For this numerical experiment the volume per atom and density of 13 crystals of three elements were calculated with r2SCAN+rVV10, using VASP 6.6.1, and the results are collected in the following table.

| crystal | structure | volume per atom (Å³) | density (g/cm³) |
|---|---|---|---|
| Mg3BeTe4 | P-43m | 30.4 | 4.042 |
| LaFeTe3 | cubic perovskite | 28.6 | 6.713 |
| BeSnSb2 | I-42d | 28.0 | 5.511 |
| GeSnS3 | P2_1/c | 24.4 | 3.919 |
| Ge4Se3S | P-1 | 22.9 | 5.065 |
| Pd3PtS4 | Fmmm | 18.6 | 7.176 |
| Ti2SiO2 | I-4m2 | 15.7 | 3.303 |
| Nb2Al3Pt | P6_3/mmc | 15.6 | 8.212 |
| CrMoO6 | Amm2 | 13.8 | 3.661 |
| SiGe8C7 | P3m1 | 13.6 | 5.276 |
| AlBiO3 | P3m1 | 13.1 | 7.209 |
| V2Si3Ge | Amm2 | 13.0 | 5.504 |
| Si3GeC4 | Pm-3m | 8.7 | 4.886 |

The volume per atom of Mg3BeTe4, 30.4 Å³, is the largest in the set, whereas that of Si3GeC4, 8.7 Å³, is the smallest. Sorting the crystals by volume per atom does not bring their density into any recognizable order. The density of each crystal equals its mean atomic mass divided by its volume per atom, and with u and Å³ as units, the factor 1.6605 turns this into g/cm³.